### Calculated electron affinity and mean nearest-neighbour distance for single layers

Below are the electron affinity and mean nearest-neighbour distance of 18 single layers. Each value comes from a PBE+D3(BJ) calculation carried out in the unnamed plane-wave code.

| crystal | electron affinity (eV) | mean nearest-neighbour distance (Å) |
|---|---|---|
| Bi2Sb4Te9 | 4.2 | 3.0252 |
| Sb2Te3 | 4.1 | 3.0225 |
| Bi2TeSe2 | 4.7 | 2.9423 |
| MgCdI4 | 4.0 | 2.9413 |
| CdBr2 | 3.9 | 2.7992 |
| ZrGeTe4 | 4.0 | 2.7411 |
| ZrHf2Se4S2 | 5.1 | 2.6007 |
| ZrPtSe4 | 4.9 | 2.5814 |
| In2SeS | 4.4 | 2.5695 |
| ZrSe3 | 4.9 | 2.5577 |
| PtSn2Se2S4 | 4.8 | 2.4929 |
| Re3Se4Cl | 5.1 | 2.4786 |
| TaNbWS6 | 5.7 | 2.4402 |
| W4MoS10 | 3.9 | 2.4079 |
| Re2WMo2S10 | 4.4 | 2.3834 |
| SiGeP2 | 4.1 | 2.3006 |
| ZnGa2S4 | 4.0 | 2.2841 |
| ZnSn2O3 | 2.9 | 2.1025 |

At 5.7 eV, the electron affinity of TaNbWS6 is the largest in the table. At the other end stands ZnSn2O3, whose electron affinity of 2.9 eV is the smallest. Sorting the crystals by mean nearest-neighbour distance leaves their electron affinity without any recognisable pattern. TaNbWS6 and W4MoS10 have nearly the same mean nearest-neighbour distance, 2.4402 Å and 2.4079 Å, but clearly different electron affinities, 5.7 eV and 3.9 eV.